# Calculated effective hole mass, mean nearest-neighbour distance and density of crystals that contain aluminium

For 14 crystals that contain aluminium, the effective hole mass, mean nearest-neighbour distance and density were calculated with rSCAN in VASP and are given in the table.

| crystal | structure | hole mass (mₑ) | mean nearest-neighbour distance (Å) | density (g/cm³) |
|---|---|---|---|---|
| BaZrAl2O6 | P4/mmm | 1.9 | 1.995 | 6.0 |
| Al2GaInP4 | R3m | 0.3 | 2.381 | 3.5 |
| TaAlSn2O6 | P4/mmm | 0.4 | 2.058 | 7.5 |
| Al2GaInSb4 | R3m | 0.1 | 2.686 | 4.9 |
| Al2SbAs | P-4m2 | 0.2 | 2.536 | 4.0 |
| AlGa2Sb3 | Imm2 | 0.1 | 2.659 | 5.0 |
| YAlN2 | P4/mmm | 0.3 | 2.279 | 5.0 |
| AlBiO3 | R3m | 2.2 | 2.065 | 7.4 |
| Al4SbAs3 | P-43m | 0.2 | 2.499 | 3.9 |
| Al3InO4 | Amm2 | 1.0 | 1.929 | 3.9 |
| Al2Si2O7 | Fd-3m | 1.4 | 1.795 | 4.1 |
| LaAlO3 | P3m1 | 1.2 | 2.026 | 5.3 |
| GaAlAs2 | P-4m2 | 0.2 | 2.455 | 4.5 |
| Al2O3 | R-3c | 1.1 | 1.853 | 4.0 |

The mean nearest-neighbour distance hardly separates TaAlSn2O6 (2.058 Å) from AlBiO3 (2.065 Å). Their effective hole mass does: 0.4 mₑ against 2.2 mₑ. Crystals with a larger mean nearest-neighbour distance mostly have a smaller effective hole mass. The tendency fails for AlBiO3 and Al3InO4. Although AlBiO3 has the larger mean nearest-neighbour distance (2.065 Å against 1.929 Å), its effective hole mass is larger (2.2 mₑ against 1.0 mₑ). The mean effective hole mass is 1.3 mₑ among the 7 crystals that contain oxygen and 0.2 mₑ among the rest.